This table contains 10 crystals of four elements together with their volume per atom and elastic constant C33, each calculated with PBE as implemented in Quantum ESPRESSO. Measured volumes are generally slightly smaller than those from PBE, and measured densities slightly higher.

\begin{tabular}{lrr}
\hline
crystal & volume per atom (Å³) & C33 (GPa) \\
\hline
NaLiTa2O4 (P-3m1) & 10.402 & 250 \\
ScGa2InO6 (R3) & 11.216 & 230 \\
Ba2TaAlO6 (P4/mmm) & 13.233 & 207 \\
NaLaAsI (P4/mmm) & 31.724 & 62 \\
NaLaSbI (P4/mmm) & 35.093 & 60 \\
NaLaBiI (P4/mmm) & 36.263 & 60 \\
ZnGaInTe4 (I-4) & 33.082 & 39 \\
CsLiTeO4 (I-4) & 21.321 & 33 \\
CsRbClF (P4mm) & 35.647 & 16 \\
Cs2Rb2PI (R-3m) & 56.134 & 9 \\
\hline
\end{tabular}

With some exceptions, the crystals with a larger volume per atom are those with a lower elastic constant C33. Although the volume per atom of NaLaSbI (35.093 Å³) is larger than that of CsLiTeO4 (21.321 Å³), the elastic constant C33 of NaLaSbI (60 GPa) is higher than that of CsLiTeO4 (33 GPa). For the 4 crystals that contain oxygen, the mean elastic constant C33 is 180 GPa. For the remaining crystals it is 41 GPa. The highest elastic constant C33 in the table is found for NaLiTa2O4, with 250 GPa. The lowest elastic constant C33 is that of Cs2Rb2PI, with 9 GPa.